**Crystals that contain bromine: density and mean nearest-neighbour distance**

Below you'll find 11 crystals that contain bromine with their density and mean nearest-neighbour distance. These are calculated values. The method was PBEsol, run in ABINIT.

```
crystal       structure  density (g/cm³)  mean nearest-neighbour distance (Å)
Ag5Br4F          I4/mmm              6.4                                 2.56
TlPbI2Br         P2_1/m              5.7                                 3.13
TlPbI2Br         P4/mmm              5.5                                 3.25
CsBr          CsCl type              4.6                                 3.69
CsSnBrCl2        P4/mmm              3.8                                 3.02
RbLiBrF             R3m              3.6                                 2.63
CsBr           P6_3/mmc              3.0                                 3.55
K2TeBrF6          Fm-3m              2.8                                 2.42
Li4H8Br3ClO4         Pm              2.6                                 1.45
Li2H4BrClO2      P2_1/m              2.4                                 1.44
Li4H8BrCl3O4         Pm              2.1                                 1.43
```

For mean nearest-neighbour distance, CsBr (CsCl type) is at the top with 3.69 Å. Li4H8BrCl3O4 is at the bottom with 1.43 Å. Crystals with a higher density mostly have a larger mean nearest-neighbour distance as well. It is a tendency, not a strict rule. Against this, Ag5Br4F has a higher density than CsBr (P6_3/mmc) (6.4 g/cm³ against 3.0 g/cm³). Its mean nearest-neighbour distance, 2.56 Å, is smaller than that of CsBr (P6_3/mmc), 3.55 Å.